Listed below are the mean nearest-neighbour distance, minimum direct gap and electron affinity of 9 films with (001) faces, as calculated in VASP 6.6.1 with PBEsol.

| crystal | crystal structure | film | mean nearest-neighbour distance (Å) | minimum direct gap (eV) | electron affinity (eV) |
|---|---|---|---|---|---|
| SiGeO4(001) | C2 | 12.7 Å | 1.6444 | 3.048 | 5.09 |
| Co2SbAsSe2(001) | P2_1 | 17.4 Å | 2.3496 | 0.306 | 4.57 |
| TiO2(001) | I4_1/amd | 4.8 Å | 1.9179 | 2.132 | 4.37 |
| Na3PTeS3(001) | – | 14 Å, Te at the surface | 2.3958 | 1.651 | 3.98 |
| Zn3Cd2F10(001) | – | 8 Å, Cd at the surface | 2.0134 | 2.836 | 3.74 |
| Sc2InN3(001) | – | 10 Å, Sc at the surface | 2.1400 | 0.689 | 3.10 |
| BaCeO3(001) | Pnma | 12.4 Å | 2.2744 | 2.083 | 3.03 |
| BeO(001) | P4_2/mnm | 10.8 Å | 1.5879 | 5.507 | 1.53 |
| NaLaO2(001) | I4_1/amd | 8.5 Å | 2.3729 | 2.109 | 1.22 |

Among these crystals, the minimum direct gap is largest for BeO(001) (5.507 eV) and smallest for Co2SbAsSe2(001) (0.306 eV). Crystals with a larger mean nearest-neighbour distance tend to have a smaller minimum direct gap, although the relation is not strict. Compared with Sc2InN3(001), NaLaO2(001) has the larger mean nearest-neighbour distance (2.3729 Å against 2.1400 Å) and nevertheless the larger minimum direct gap (2.109 eV against 0.689 eV), contrary to the tendency. Another case of this kind concerns Na3PTeS3(001) and Co2SbAsSe2(001). Of the two, Na3PTeS3(001) has the larger mean nearest-neighbour distance, 2.3958 Å as opposed to 2.3496 Å, whereas its minimum direct gap is larger: 1.651 eV against 0.306 eV for Co2SbAsSe2(001). The mean minimum direct gap is 2.976 eV for the 5 crystals that contain oxygen and 1.371 eV for those that do not.